# Crystals that contain hafnium: band gap and effective electron mass

Below are the band gap and effective electron mass of 7 crystals that contain hafnium. None of these numbers are measured. They come from MS2 calculations done in VASP. For the structures themselves, a relaxation with PBE was done first, and these calculations start from it.

| crystal | band gap (eV) | electron mass (mₑ) |
|---|---|---|
| HfTiPb2O6 (Pmm2) | 2.476 | 0.3 |
| HfGeO4 (Cmmm) | 1.754 | 0.3 |
| HfPbO3 (I4/m) | 2.466 | 0.4 |
| Cs4HfSnI12 (R-3m) | 0.975 | 0.5 |
| BaSrHf2O6 (Imm2) | 4.020 | 0.6 |
| ZrHf3O8 (I-42d) | 4.450 | 0.6 |
| Hf2SiGeO8 (I-4) | 4.704 | 1.3 |

Crystals with a larger band gap tend to have a larger effective electron mass as well, though this is a tendency rather than a strict rule. HfTiPb2O6 and Cs4HfSnI12 are a case where the trend breaks. Although HfTiPb2O6 has the larger band gap, at 2.476 eV versus 0.975 eV, its effective electron mass is smaller, at 0.3 mₑ versus 0.5 mₑ.